Computed density, volume per atom and density of states near the Fermi level for crystals of space group C2/m that contain molybdenum

For 11 crystals of space group C2/m that contain molybdenum, the table gives the density, volume per atom and density of states near the Fermi level. These are calculated values, obtained with r2SCAN in VASP. Only the mean atomic mass is not a calculated result. It is obtained from the chemical formula.

| crystal | mean atomic mass (u) | density (g/cm³) | volume per atom (Å³) | DOS within 0.2 eV of the Fermi level (states/eV per atom) |
|---|---|---|---|---|
| TiAl6Mo | 38 | 4.193 | 15.134 | 0.197 |
| ZrTi2MoC4 | 41 | 6.318 | 10.873 | 0.330 |
| ZrTi2MoSi4 | 49 | 5.189 | 15.811 | 0.492 |
| HfNb2MoC4 | 64 | 9.354 | 11.280 | 0.410 |
| WMo3N4 | 66 | 10.891 | 10.057 | 0.412 |
| Ta2VMoC4 | 70 | 11.053 | 10.457 | 0.358 |
| ZrTi2MoGe4 | 72 | 6.676 | 17.828 | 0.524 |
| MgAlMo4 | 73 | 7.456 | 16.149 | 0.697 |
| Al2WMo | 83 | 9.144 | 15.153 | 0.477 |
| TaMo7 | 107 | 11.097 | 15.948 | 0.508 |
| W7Mo | 173 | 18.268 | 15.712 | 0.423 |

As a rule, the volume per atom is larger where the density of states near the Fermi level is higher, with some exceptions. The trend does not hold for WMo3N4 and TiAl6Mo. With 0.412 states/eV per atom against 0.197 states/eV per atom, WMo3N4 has the higher density of states near the Fermi level, and still its volume per atom, at 10.057 Å³, is smaller than that of TiAl6Mo, at 15.134 Å³.